## Calculated values of longitudinal speed of sound and elastic constant C44: crystals of space group R-3m that contain molybdenum

For each of the 14 crystals of space group R-3m that contain molybdenum below, the longitudinal speed of sound and elastic constant C44 were calculated with PBEsol, using the unnamed plane-wave code.

```
crystal   longitudinal speed of sound (km/s)  C44 (GPa)
Ta3Mo2                                 4.910     109.81
Zr3Mo2                                 5.009      52.82
Ta2Mo3                                 5.418     120.86
Ti3Mo2                                 5.831      61.08
IrMo                                   5.868     160.64
ZrMoSi2                                5.910     103.57
Nb2V3Mo                                6.131      66.17
Nb2Mo3                                 6.143     114.98
MoGeO2                                 6.155      48.21
V3Mo2                                  6.329      99.78
Nb2Co3Mo                               6.488      97.90
Nb2Fe3Mo                               6.535      86.67
VMoC2                                  9.030     239.54
TiMo2B6                                9.174     184.22
```

TiMo2B6 has the highest longitudinal speed of sound in the table, at 9.174 km/s, while Ta3Mo2 has the lowest, at 4.910 km/s. The elastic constant C44 and the longitudinal speed of sound do not appear to be related in any consistent way here.